For 18 crystals of space group P31m that contain phosphorus we calculated the formation energy, density, volume per atom and band gap with PBEsol in the unnamed code. The values are set out in the following table.

| crystal | formation energy (eV/atom) | density (g/cm³) | volume per atom (Å³) | band gap (eV) |
|---|---|---|---|---|
| In6Sb2As3P | −0.135 | 5.539 | 29.69 | 0.0 |
| In6SbAs3P2 | −0.165 | 5.395 | 28.15 | 0.0 |
| In6SbAs2P3 | −0.153 | 5.260 | 27.71 | 0.0 |
| Al6Sb3As2P | −0.247 | 3.854 | 25.42 | 0.3 |
| Al3In3SbAs3P2 | −0.272 | 4.546 | 25.38 | 0.7 |
| Al6Sb3AsP2 | −0.256 | 3.683 | 24.95 | 0.3 |
| GaIn5P6 | −0.231 | 4.703 | 24.41 | 0.7 |
| Al3GaIn2P6 | −0.410 | 3.576 | 21.91 | 1.4 |
| Al3Ga2InP6 | −0.451 | 3.422 | 21.07 | 1.5 |
| Eu3Zn6As5P | −0.699 | 6.790 | 20.44 | 0.0 |
| Eu3Zn6AsP5 | −0.751 | 6.240 | 19.13 | 0.0 |
| Ga6P5N | −0.370 | 4.429 | 18.35 | 0.6 |
| In6PN5 | 0.022 | 6.496 | 16.83 | 0.0 |
| B6Sb5P | 0.259 | 5.890 | 16.55 | 0.7 |
| GaB5P6 | −0.331 | 3.364 | 12.74 | 0.8 |
| B6SbP5 | −0.258 | 3.805 | 12.42 | 0.9 |
| Al6PN5 | −1.208 | 3.103 | 11.72 | 3.1 |
| B6P5N | −0.415 | 3.086 | 10.48 | 0.7 |

Broadly, band gap and density move in opposite directions: where the band gap is larger, the density is usually lower. Compare Al3In3SbAs3P2 with Al6Sb3AsP2: band gap 0.7 eV against 0.3 eV, density 4.546 g/cm³ against 3.683 g/cm³. Here the larger band gap comes with a higher density, contrary to the tendency.

The density ranges from 3.086 g/cm³ for B6P5N to 6.790 g/cm³ for Eu3Zn6As5P. The 6 crystals that contain aluminium have a mean density of 3.697 g/cm³, against 5.083 g/cm³ for the remainder.

Measured band gaps are usually larger than those obtained with PBEsol. Calculations of this kind do not show whether all of these crystals can be made, and some exist only on paper.